## Point defects in crystals that contain germanium: maximum atomic spin moment, change in volume per atom and distance to the site's neighbours

Using the unnamed code and PBE, the maximum atomic spin moment, change in volume per atom and distance to the site's neighbours were calculated for 8 point defects in crystals that contain germanium, as listed in the table below.

| crystal | crystal structure | defect | max. spin moment of an atom (μB) | change in volume (%) | mean distance to neighbours (Å) |
|---|---|---|---|---|---|
| GeSnO4 | Cmmm | V-doped, cell of 24 atoms | 0.8 | 0.38 | 1.958 |
| Si2GeO6 | C2 | Bi-doped, cell of 36 atoms | 0.3 | 6.28 | 2.127 |
| Mg2TiGeO6 | R3 | F-doped, cell of 40 atoms | 0.3 | 1.05 | 2.171 |
| Si5GeN8 | I-4 | Bi-doped, cell of 56 atoms | 0.1 | 3.06 | 2.186 |
| Mn3Fe3Ge2 | Amm2 | 16.7% Co | 2.0 | -0.16 | 2.560 |
| Ge | R-3 | 2.5% Mn, +2.4% biaxial strain in the (0001) plane | 3.4 | -1.18 | 2.566 |
| ScFeGe | P-62m | Mo-doped, cell of 27 atoms | 2.1 | 1.69 | 2.637 |
| Ru2SiGe | P2_1 | Co-doped, cell of 32 atoms | 0.8 | -0.78 | 2.717 |

The change in volume per atom mostly falls as the maximum atomic spin moment rises. Mo-doped ScFeGe does not fit this tendency. Its maximum atomic spin moment is larger than that of Co-doped Ru2SiGe (2.1 μB against 0.8 μB), yet its change in volume per atom is larger (1.69 % against -0.78 %). Looking at the change in volume per atom, Ge with 2.5% Mn is at the low end of the table with -1.18 % and Bi-doped Si2GeO6 at the high end with 6.28 %.